### Table of calculated density, volume per atom and minimum optical phonon frequency for crystals of three elements

Calculations with LDA, carried out in CP2K, provided the density, volume per atom and minimum optical phonon frequency of the 7 crystals of three elements given in the table. Mean atomic masses were obtained from the chemical formulas rather than from the calculations.

| crystal | mean atomic mass (u) | density (g/cm³) | volume per atom (Å³) | min. optical phonon at Γ (cm⁻¹) |
|---|---|---|---|---|
| ScIn3N4 (Pm-3m) | 55.7 | 7.67 | 12.1 | 118.13 |
| AlCuSn (Fmmm) | 69.7 | 6.83 | 17.0 | 81.63 |
| SnSeS (C2/m) | 76.6 | 5.47 | 23.2 | 64.64 |
| Al2TeSe (R3m) | 65.1 | 4.02 | 26.9 | 55.56 |
| Tl3I2Br (P4/mmm) | 157.8 | 8.06 | 32.5 | 17.13 |
| Ga2Te2S (R3m) | 85.3 | 6.11 | 23.2 | 15.32 |
| GaInTe2 (I4/mcm) | 109.9 | 6.49 | 28.1 | -45.31 |

Where the minimum optical phonon frequency is higher, the mean atomic mass is mostly lower. An exception to this trend is AlCuSn: its minimum optical phonon frequency is higher than that of Al2TeSe (81.63 cm⁻¹ vs 55.56 cm⁻¹), yet its mean atomic mass is higher (69.7 u vs 65.1 u). With 118.13 cm⁻¹, ScIn3N4 has the highest minimum optical phonon frequency of all crystals in the table, whereas the minimum optical phonon frequency of GaInTe2 is lowest, at -45.31 cm⁻¹. When the crystals are divided according to whether they contain tellurium, the mean minimum optical phonon frequency is 8.52 cm⁻¹ for the 3 that do and 70.38 cm⁻¹ for those that do not. In the table of phonon frequencies, negative values denote imaginary frequencies, which indicate that the structure is not stable in this form.